## Films with (001) faces: electron affinity and minimum direct gap

The values in this table are calculated electron affinity and minimum direct gap for 19 films with (001) faces, obtained with PBE as implemented in VASP. Geometries were taken from a prior relaxation with PBEsol.

```
crystal         crystal structure                     film  electron affinity (eV)  minimum direct gap (eV)
CsI(001)                rock salt                   15.3 Å                    1.46                     3.98
NaCl(001)                       –  14 Å, Na at the surface                    1.60                     5.09
SnF2(001)                P4_12_12                   10.3 Å                    2.50                     2.91
LaNbO4(001)                I4_1/a                    5.7 Å                    2.55                     4.22
HfSO(001)                   P2_13                    8.4 Å                    2.89                     2.34
ZrO2(001)                       –    8 Å, O at the surface                    3.14                     3.96
Hf3Ta2O10(001)                  –   8 Å, Ta at the surface                    3.16                     0.64
Hg2P3Cl(001)                 C2/c                    3.7 Å                    3.33                     2.24
ZrGeO4(001)                I4_1/a                   10.5 Å                    3.56                     3.98
Ge(001)                   diamond         10.0 Å, H-capped                    3.58                     1.12
HfO2(001)                    Pbca                   15.1 Å                    3.81                     3.48
Si(001)                      Cmcm         12.7 Å, H-capped                    3.86                     0.60
InSb(001)                    Pa-3                    7.9 Å                    3.91                     0.73
ZrS2(001)                  P2_1/c                   15.6 Å                    4.46                     1.11
Na3SbSe4(001)               I-43m                   14.8 Å                    4.48                     1.17
TiO2(001)                I4_1/amd                    9.6 Å                    4.72                     1.82
PdPtSe2S2(001)             P2_1/c                   11.2 Å                    4.79                     0.25
Zr3Se2O4(001)                   –   8 Å, Se at the surface                    4.99                     0.92
Ge2SnO6(001)                 C2/c                    8.0 Å                    5.93                     1.09
```

The electron affinity is largest for Ge2SnO6(001) (5.93 eV) and smallest for CsI(001) (1.46 eV). Crystals with a larger electron affinity mostly have a smaller minimum direct gap. TiO2(001) and Hf3Ta2O10(001) go against this tendency. The electron affinity of TiO2(001) is larger (4.72 eV against 3.16 eV), yet its minimum direct gap is larger: 1.82 eV against 0.64 eV. The same holds for ZrGeO4(001) and HfSO(001): although the electron affinity of ZrGeO4(001) is larger, at 3.56 eV against 2.89 eV for HfSO(001), the minimum direct gap of ZrGeO4(001) is larger, at 3.98 eV against 2.34 eV. ZrO2(001) and Hf3Ta2O10(001) show that a similar electron affinity need not mean a similar minimum direct gap. The electron affinities are 3.14 eV and 3.16 eV, the minimum direct gaps 3.96 eV and 0.64 eV.